Calculated distance to the site's neighbours and substitution energy for arsenic-doped crystals

Below you find the distance to the site's neighbours and substitution energy for 14 arsenic-doped crystals. The numbers are calculated values. We used PBE+D3(BJ) in VASP.

```
crystal	crystal structure	defect	mean distance to neighbours (Å)	substitution energy (eV)
MoTeSe	P-6m2	As-doped, cell of 24 atoms	2.55	1.1
Sb2Se3	Pnma	As-doped, cell of 40 atoms	2.72	1.2
HfTiSe3S	P3m1	As-doped, cell of 24 atoms	2.55	1.6
Te	P3_121	As-doped, cell of 27 atoms	2.73	0.2
Se	P3_121	As-doped, cell of 27 atoms	2.47	0.2
HfWTe2S2	P-6m2	As-doped, cell of 24 atoms	2.54	0.7
Ti2Se3S	P3m1	As-doped, cell of 24 atoms	2.55	1.4
In2SeS	R3m	As-doped, cell of 28 atoms	2.62	1.7
ZrHfTe3Se	P3m1	As-doped, cell of 36 atoms	2.63	0.8
Bi2TeSe2	R-3m	As-doped, cell of 35 atoms	3.05	1.2
Bi3SbTe6	R3m	As-doped, cell of 30 atoms	2.85	0.9
Mo2TeSeS2	P3m1	As-doped, cell of 24 atoms	2.54	1.4
VMoS4	P-6m2	As-doped, cell of 24 atoms	2.54	1.9
ZrTiSe2S2	Pm	As-doped, cell of 24 atoms	2.61	2.2
```

The distance to the site's neighbours spans a range from 2.47 Å for As-doped Se to 3.05 Å for As-doped Bi2TeSe2. The distance to the site's neighbours and the substitution energy do not follow each other in any clear way in this set.

Among the crystals that contain sulfur, 7 in all, the mean distance to the site's neighbours is 2.56 Å. Among the others it is 2.71 Å. As-doped Sb2Se3 (2.72 Å) and As-doped Te (2.73 Å) are nearly level in the distance to the site's neighbours. In the substitution energy they are clearly apart, at 1.2 eV and 0.2 eV.

Each defect is neutral. Its energy is counted for atoms exchanged with the pure elements.